I ran PBEsol calculations in GPAW 26.7.0 on 9 films with (001) faces, and the table below collects their ionisation energy and minimum direct gap.

```
crystal         crystal structure                    film  ionisation energy (eV)  minimum direct gap (eV)
ZnSnO3(001)                  C2/m                  15.1 Å                   7.750                    1.764
Ti3SO5(001)                     –  14 Å, S at the surface                   7.186                    2.223
PbF2(001)                       –  8 Å, Pb at the surface                   6.436                    4.510
CaTiO3(001)                  Pnma                   5.3 Å                   6.070                    3.208
RuSe2(001)                   Pa-3                   8.9 Å                   4.972                    0.616
Si(001)                   diamond        13.6 Å, H-capped                   4.897                    0.910
MgZnO2(001)              I4_1/amd                   8.5 Å                   4.550                    2.795
Ca3In2As4(001)               Pnnm                   4.3 Å                   4.447                    0.949
CsSbO2(001)                  C2/c                   4.7 Å                   4.413                    2.601
```

I find the largest minimum direct gap for PbF2(001) (4.510 eV) and the smallest for RuSe2(001) (0.616 eV). Across this table, knowing the minimum direct gap says little about the ionisation energy.